Density of states near the Fermi level, degree of spin polarisation near the Fermi level and maximum atomic spin moment, crystals of space group P2/m that contain cobalt

Listed below are 10 crystals of space group P2/m that contain cobalt. Their density of states near the Fermi level, degree of spin polarisation near the Fermi level and maximum atomic spin moment were calculated in FLEUR with PBEsol. Before these calculations, all structures were relaxed with PBE. The mean atomic mass is not calculated but taken from the formula.

\begin{tabular}{lrrrr}
\hline
crystal & mean atomic mass (u) & DOS within 0.2 eV of the Fermi level (states/eV per atom) & degree of spin polarisation (\%) & max. spin moment of an atom (μB) \\
\hline
MnCoB8 & 20 & 0.39 & 3.42 & 0.565 \\
AlCo & 43 & 0.69 & 16.97 & 0.735 \\
CoCu2Ag & 73 & 0.86 & 64.05 & 1.606 \\
MnFeCo2 & 57 & 1.07 & 2.14 & 2.518 \\
Fe2CoCu & 59 & 0.87 & 54.00 & 2.556 \\
Fe2CoPd & 69 & 1.00 & 69.77 & 2.758 \\
MnCo3 & 58 & 1.22 & 47.52 & 2.772 \\
Fe2CoPt & 91 & 1.04 & 65.01 & 2.803 \\
MnFe2CoNi2 & 57 & 0.75 & 44.94 & 3.103 \\
MnFe2CoPt2 & 103 & 0.93 & 48.14 & 3.360 \\
\hline
\end{tabular}

On the whole, the higher the mean atomic mass, the higher the degree of spin polarisation near the Fermi level. MnFe2CoPt2 and Fe2CoPd go against this. MnFe2CoPt2 has the higher mean atomic mass (103 u against 69 u) but a lower degree of spin polarisation near the Fermi level (48.14 % against 69.77 %). Mean atomic mass hardly separates MnFeCo2 and MnCo3 (57 u, 58 u), but degree of spin polarisation near the Fermi level does (2.14 %, 47.52 %).